This entry records density and lattice parameter a of 10 crystals with the hcp structure. The values were calculated with PBE, using CP2K.

| crystal | density (g/cm³) | a (Å) |
|---|---|---|
| Na | 1.018 | 3.720 |
| Mo | 9.796 | 2.763 |
| Cr | 7.275 | 2.482 |
| Co | 8.956 | 2.497 |
| Al | 2.703 | 2.852 |
| Pd | 11.374 | 2.782 |
| Sc | 3.022 | 3.323 |
| Mn | 8.383 | 2.497 |
| Ta | 16.087 | 2.900 |
| Ag | 10.032 | 2.931 |

In lattice parameter a, the table spanned 2.482 Å (Cr) to 3.720 Å (Na). In this set, lattice parameter a and density appeared unrelated. Although Al and Ta were close in lattice parameter a (2.852 Å, 2.900 Å), their density was not: 2.703 g/cm³ for Al, 16.087 g/cm³ for Ta.

The densities here are probably slightly too low, since PBE usually gives volumes slightly larger than measured.